Below are 9 films with (0001) faces that contain oxygen. We calculated their electron affinity, ionisation energy and band gap with LAK, using VASP. We did not relax the structures with the same method. The relaxation was done before, with PBEsol.

| crystal | crystal structure | film | electron affinity (eV) | ionisation energy (eV) | band gap (eV) |
|---|---|---|---|---|---|
| Al2O3(0001) | R-3c | 6.5 Å | 1.6 | 7.575 | 5.93 |
| SiO2(0001) | – | 7 Å, O at the surface | 4.7 | 8.900 | 4.24 |
| GeO2(0001) | P3_121 | 9.5 Å | 4.4 | 8.745 | 4.33 |
| Gd2SO2(0001) | – | 12 Å, S at the surface | 5.2 | 7.827 | 2.62 |
| YOF(0001) | R-3m | 18.8 Å | 1.4 | 6.715 | 5.27 |
| Gd2SeO2(0001) | – | 12 Å, Se at the surface | 5.3 | 6.684 | 1.42 |
| SnO2(0001) | P3_221 | 10.4 Å | 5.4 | 7.675 | 2.30 |
| Si2SeO3(0001) | – | 7 Å, Se at the surface | 3.9 | 6.793 | 2.92 |
| Si2SO3(0001) | – | 7 Å, S at the surface | 4.1 | 7.554 | 3.47 |

The band gap is largest for Al2O3(0001) (5.93 eV) and smallest for Gd2SeO2(0001) (1.42 eV). Crystals with a larger electron affinity tend to have a smaller band gap. Not all crystals follow it. SiO2(0001) has a larger electron affinity than Si2SeO3(0001), 4.7 eV versus 3.9 eV. Its band gap, however, is larger: 4.24 eV versus 2.92 eV.